# Point defects in crystals that contain potassium: computed outward shift of the neighbours and maximum shift of a host atom

We calculate the outward shift of the neighbours and maximum shift of a host atom of 6 point defects in crystals that contain potassium with PBE, using SIESTA, and collect the results in the table below.

```
crystal   crystal structure                                                               defect  mean outward shift of neighbours (Å)  max. shift of a host atom (Å)
KHgSb              P6_3/mmc                                         Hg vacancy, cell of 23 atoms                                −0.107                          0.107
KLiTe                P4/nmm  Te vacancy, −1% biaxial strain in the (001) plane, cell of 23 atoms                                −0.101                          0.148
KAuCl4               P2_1/c                           Cl vacancy (site 2 of 4), cell of 23 atoms                                 0.046                          0.303
K2Be2AsP              P-6m2                           Be vacancy (next to 3 P), cell of 23 atoms                                 0.172                          0.172
KBiS2                  R-3m                                         Bi vacancy, cell of 27 atoms                                 0.226                          0.254
K3Mn2Cl7             I4/mmm                           Cl vacancy (site 3 of 3), cell of 23 atoms                                 0.276                          0.276
```

Sorting by maximum shift of a host atom, we find that the outward shift of the neighbours mostly rises along with it. A case that does not fit is the comparison of the Cl vacancy in KAuCl4 (maximum shift of a host atom 0.303 Å, outward shift of the neighbours 0.046 Å) with the Bi vacancy in KBiS2 (maximum shift of a host atom 0.254 Å, outward shift of the neighbours 0.226 Å), where the larger maximum shift of a host atom is accompanied by a smaller outward shift of the neighbours.